# Calculated density, formation energy and volume per atom for crystals of space group R-3m that contain copper

We calculated density, formation energy and volume per atom for 12 crystals of space group R-3m that contain copper with SevenNet-l3i5, using SevenNet. The table gives the results. The mean atomic mass is not a calculated result but follows from the formula.

```
crystal    density (g/cm³)  mean atomic mass (u)  formation energy (eV/atom)  volume per atom (Å³)
InCuSe2               6.75                  84.1                     −0.2708                  20.7
Cu3Ag2                9.34                  81.3                      0.0896                  14.4
NbCu                  8.20                  78.2                      0.3593                  15.8
CuAuO2                8.37                  73.1                     −0.0547                  14.5
TlCu3O2               7.17                  71.2                     −0.4742                  16.5
EuCuO2                6.04                  61.9                     −1.9410                  17.0
Ni2Cu3                8.98                  61.6                      0.0007                  11.4
InCuO2                6.16                  52.6                     −1.1469                  14.2
Al3Cu                 4.01                  36.1                     −0.0614                  15.0
Cu2H3IO3              4.56                  33.9                     −0.6447                  12.3
Cu2H3BrO3             4.16                  28.7                     −0.7196                  11.4
Cu2H3ClO3             3.64                  23.7                     −0.7647                  10.8
```

Where the formation energy is higher, the density is mostly higher as well. The trend does not hold for Al3Cu and InCuO2. With −0.0614 eV/atom against −1.1469 eV/atom, the formation energy of Al3Cu is higher, while its density, 4.01 g/cm³ against 6.16 g/cm³, is lower.

The mean formation energy is −0.8208 eV/atom for the 7 crystals that contain oxygen and 0.0235 eV/atom for the remainder. Of the crystals listed, NbCu has the highest formation energy (0.3593 eV/atom) and EuCuO2 the lowest formation energy (−1.9410 eV/atom). Down the group, the formation energy grows steadily: Cu2H3ClO3 −0.7647 eV/atom, Cu2H3BrO3 −0.7196 eV/atom, Cu2H3IO3 −0.6447 eV/atom.